**Shear modulus, mean nearest-neighbour distance and bulk modulus of crystals of three elements**

I ran vdW-DF2 calculations in VASP 6.6.1 for 10 crystals of three elements. The table gives the resulting shear modulus, mean nearest-neighbour distance and bulk modulus for each of them.

```
crystal          shear modulus (GPa)  mean nearest-neighbour distance (Å)  bulk modulus (GPa)
CSO (R3m)                        3.9                                1.307                8.31
SeCO (R3m)                       4.0                                1.363                7.76
MnNiF6 (R-3)                    35.7                                1.885               41.23
MnCoF6 (R-3)                    31.9                                1.891               35.58
Si7GeC8 (F-43m)                180.5                                1.920              183.87
Si7SnC8 (F-43m)                161.5                                1.932              174.17
Si7PbC8 (F-43m)                150.1                                1.938              166.86
LiBS2 (I-42d)                   40.8                                2.086               68.47
Mg4SeO3 (Pm-3m)                 71.8                                2.365               99.58
Ti2CoW (P4/mmm)                 55.2                                2.699              156.71
```

Crystals with a higher shear modulus mostly have a higher bulk modulus as well. Compare SeCO with CSO: with shear modulus values of 4.0 GPa and 3.9 GPa, the shear modulus of SeCO is higher. Its bulk modulus, however, is lower, at 7.76 GPa against 8.31 GPa. Of all entries, Si7GeC8 has the highest bulk modulus, at 183.87 GPa, and SeCO the lowest, at 7.76 GPa. If I take only the 3 crystals that contain silicon, the mean bulk modulus is 174.97 GPa. Without them it is 59.66 GPa. Along Si7GeC8 183.87 GPa, Si7SnC8 174.17 GPa, Si7PbC8 166.86 GPa only one element is replaced, each time by the next one down the same group, and the bulk modulus goes down every time.